Single layers: minimum direct gap, electron affinity and ionisation energy

Below you will find 8 single layers. Their minimum direct gap, electron affinity and ionisation energy were computed with r2SCAN in VASP 6.6.1. Before running these calculations, we relaxed all structures with PBEsol.

```
crystal	minimum direct gap (eV)	electron affinity (eV)	ionisation energy (eV)
In4Se5S	0.767	5.8	6.490
Ge3Se2S4	0.281	5.6	5.905
Hf2TiS6	0.824	5.6	6.410
GeSn3Se7S	0.836	5.4	6.187
NbI2O	1.270	4.3	5.485
Bi2Se3	1.568	4.3	5.803
MgSc2Se4	2.199	4.1	5.826
Sc2ZnSe4	1.432	4.2	5.573
```

If you compare pairs of crystals, the one with the higher ionisation energy mostly also has the larger electron affinity. The tendency does not hold for MgSc2Se4 and NbI2O. The ionisation energy of MgSc2Se4 is 5.826 eV and that of NbI2O is 5.485 eV, but the electron affinity of MgSc2Se4 (4.1 eV) is smaller than that of NbI2O (4.3 eV). In4Se5S comes out on top in ionisation energy, at 6.490 eV, while NbI2O sits at the bottom with 5.485 eV.